## The maximum zone-centre phonon frequency without LO shift and Young's modulus of crystals of space group Pmmm

With SevenNet-l3i5 in SevenNet 0.13.0, the maximum zone-centre phonon frequency without LO shift and Young's modulus were calculated for 15 crystals of space group Pmmm, and the table collects the results.

| crystal | max. phonon at Γ, no LO shift (cm⁻¹) | Young's modulus (GPa) |
|---|---|---|
| InCuAgPt | 173.72 | 75.95 |
| Zn4Cu2AuRh | 205.15 | 78.17 |
| FeNi2Pt | 220.56 | 166.55 |
| Pd3Pt3Si2 | 234.57 | 136.16 |
| CoCuRu2 | 246.06 | 182.29 |
| Fe2CoCu | 257.28 | 158.92 |
| ScZrVMn | 269.50 | 66.02 |
| Mn3Ni7PdPt | 272.56 | 181.77 |
| Co3Pd3Si2 | 295.92 | 167.97 |
| HfTa3O8 | 620.26 | 187.85 |
| SiGePb2O8 | 732.54 | 190.01 |
| TiNbV2O8 | 756.16 | 141.77 |
| HfTi2TaO8 | 766.04 | 225.70 |
| KNaNbVO6 | 820.71 | 232.66 |
| HfSi2PbO8 | 855.03 | 207.98 |

A higher maximum zone-centre phonon frequency without LO shift mostly goes with a higher Young's modulus. An exception is TiNbV2O8: its maximum zone-centre phonon frequency without LO shift is higher than that of CoCuRu2 (756.16 cm⁻¹ against 246.06 cm⁻¹), yet its Young's modulus is lower (141.77 GPa against 182.29 GPa). A further exception is ScZrVMn. Its maximum zone-centre phonon frequency without LO shift of 269.50 cm⁻¹ is higher than that of FeNi2Pt (220.56 cm⁻¹), yet its Young's modulus of 66.02 GPa is lower than the 166.55 GPa of FeNi2Pt. ScZrVMn and Mn3Ni7PdPt have nearly the same maximum zone-centre phonon frequency without LO shift, 269.50 cm⁻¹ and 272.56 cm⁻¹, but clearly different values of Young's modulus, 66.02 GPa and 181.77 GPa. The maximum zone-centre phonon frequency without LO shift ranges from 173.72 cm⁻¹ for InCuAgPt to 855.03 cm⁻¹ for HfSi2PbO8.